## Table of volume per atom and lattice parameter c for crystals of space group Ccce

Listed here are 8 crystals of space group Ccce with their volume per atom and lattice parameter c, all calculated with r2SCAN using the unnamed code.

| crystal | volume per atom (Å³) | c (Å) |
|---|---|---|
| AuPb4 | 29.15 | 6.84 |
| AuSn4 | 25.51 | 6.53 |
| In4Au | 24.87 | 6.39 |
| AuGe4 | 19.06 | 5.90 |
| Ga4Ag | 18.51 | 5.56 |
| AuSi4 | 16.25 | 5.64 |
| Bi2SeO6 | 13.91 | 5.75 |
| Sr3Ir2O7 | 13.22 | 5.50 |

Of the crystals listed, AuPb4 has the largest lattice parameter c (6.84 Å) and Sr3Ir2O7 the smallest lattice parameter c (5.50 Å). Where the volume per atom is larger, the lattice parameter c is generally larger too. The tendency does not hold for Ga4Ag and Bi2SeO6. Here the crystal with the larger volume per atom, Ga4Ag (18.51 Å³ against 13.91 Å³), has the smaller lattice parameter c (5.56 Å against 5.75 Å). Down the group the lattice parameter c increases without interruption (AuSi4 5.64 Å, AuGe4 5.90 Å, AuSn4 6.53 Å, AuPb4 6.84 Å). Taking the 5 crystals that contain gold separately gives a mean lattice parameter c of 6.26 Å, while the remaining crystals average 5.60 Å.